This table holds calculated mean nearest-neighbour distance and net spin moment per atom for 11 crystals that contain cobalt. The calculations used PBEsol and were run in VASP. I did not calculate the mean atomic mass. It comes directly from the chemical formula.

```
crystal               mean atomic mass (u)  mean nearest-neighbour distance (Å)  net moment per atom (μB)
Mn2CoO3 (P-3m1)                         36                                2.118                      1.85
Fe2Co (I4/mmm)                          57                                2.429                      1.66
Co6Cu (Cmcm)                            60                                2.289                      1.40
FeCo4Pt3 (I4/mmm)                      110                                2.592                      1.35
Fe3Co2Ni7 (Pmm2)                        58                                2.452                      1.31
MnAlCo2 (Pm-3m)                         50                                2.411                      1.00
Mn2CoNi12Pd (I4/mmm)                    61                                2.459                      0.95
CoNi6Pt (R-3m)                          76                                2.374                      0.68
VGaCo2 (Heusler)                        60                                2.461                      0.50
CoCu5 (P4/mmm)                          63                                2.486                      0.26
FeCo3B4 (Cm)                            34                                1.959                      0.08
```

The mean nearest-neighbour distance and the mean atomic mass tend to move together in this set: crystals with a larger mean nearest-neighbour distance usually have a higher mean atomic mass. Against this trend, VGaCo2 has a mean atomic mass of 60 u, which is lower than the 76 u of CoNi6Pt, although its mean nearest-neighbour distance of 2.461 Å is larger than the 2.374 Å of CoNi6Pt. The largest mean nearest-neighbour distance in the table belongs to FeCo4Pt3 (2.592 Å), the smallest to FeCo3B4 (1.959 Å).